**Calculated change in volume per atom, substitution energy and distance to the site's neighbours of titanium-doped crystals**

For 11 titanium-doped crystals, this entry gives change in volume per atom, substitution energy and distance to the site's neighbours as obtained from PET-OMAD-S calculations in UPET.

```
crystal  crystal structure                                                                defect  change in volume (%)  substitution energy (eV)  mean distance to neighbours (Å)
MoN               P6_3/mmc                                            Ti-doped, cell of 32 atoms                -0.352                    -3.119                           2.1144
TaNbC2                P3m1                                            Ti-doped, cell of 48 atoms                -0.381                    -0.866                           2.1965
ZrTaC2              P4/mmm   Ti-doped, −1.6% biaxial strain in the (001) plane, cell of 32 atoms                -0.105                    -0.316                           2.2573
Sc2C             CdI2 type                                            Ti-doped, cell of 27 atoms                -1.584                    -0.184                           2.0698
HfAl3               I4/mmm                                            Ti-doped, cell of 32 atoms                -0.959                     0.040                           2.8349
Hf5N4                 R-3m                                            Ti-doped, cell of 36 atoms                -0.845                     0.101                           2.2200
Nb                     bcc                                            Ti-doped, cell of 32 atoms                -0.233                     0.107                           2.8473
V                      bcc                                            Ti-doped, cell of 32 atoms                 0.718                     0.273                           2.6374
YScInN3               P3m1                                            Ti-doped, cell of 24 atoms                -2.766                     0.507                           2.2042
ZrTe               WC type                                            Ti-doped, cell of 36 atoms                -0.605                     0.623                           2.8382
BaAlSiH               P3m1  Ti-doped, +0.5% biaxial strain in the (0001) plane, cell of 36 atoms                -0.101                     0.899                           1.8145
```

Of the crystals listed, Ti-doped Nb has the largest distance to the site's neighbours, 2.8473 Å, and Ti-doped BaAlSiH the smallest, 1.8145 Å. No clear relation between distance to the site's neighbours and substitution energy appears in this table.

For these energies, the defects are taken as neutral and atoms are exchanged with the pure elements.